## A table of ionisation energy, band gap and electron affinity for films that contain gallium

The table below lists the ionisation energy, band gap and electron affinity of 9 films that contain gallium, all calculated with PBE in GPAW. The geometries used here come from earlier relaxations with r2SCAN.

| crystal | crystal structure | film | ionisation energy (eV) | band gap (eV) | electron affinity (eV) |
|---|---|---|---|---|---|
| AlGa2N3(100) | Imm2 | 6.3 Å | 5.72 | 2.0 | 3.8 |
| Ga3Sb2P(010) | Imm2 | 18.7 Å | 4.37 | 0.3 | 4.0 |
| Al4GaAs5(010) | Cm | 6.0 Å | 5.32 | 0.4 | 4.9 |
| Al2GaSb2As(010) | Imm2 | 12.7 Å | 4.77 | 0.5 | 4.3 |
| GaN(110) | zinc blende | 9.5 Å | 5.74 | 1.7 | 4.1 |
| AlGaInAs3(11-20) | P3m1 | 6.2 Å | 5.04 | 0.5 | 4.6 |
| AlGaIn2P4(010) | Cm | 6.1 Å | 5.35 | 0.7 | 4.7 |
| GaAlSb2(010) | Pmc2_1 | 15.0 Å | 4.46 | 0.7 | 3.8 |
| AlGaBAs3(11-20) | P3m1 | 5.8 Å | 4.43 | 0.3 | 4.1 |

The highest ionisation energy in the table belongs to GaN(110), at 5.74 eV, while Ga3Sb2P(010) has the lowest, at 4.37 eV. As a rule, though not in every case, the crystals with a higher ionisation energy are also those with a larger band gap. Al4GaAs5(010) and GaAlSb2(010) go against this tendency: with an ionisation energy of 5.32 eV, Al4GaAs5(010) exceeds GaAlSb2(010) (4.46 eV) in this respect, yet its band gap, 0.4 eV, is smaller than that of GaAlSb2(010), 0.7 eV. The mean ionisation energy is 4.53 eV among the 3 crystals that contain antimony and 5.27 eV among those that do not.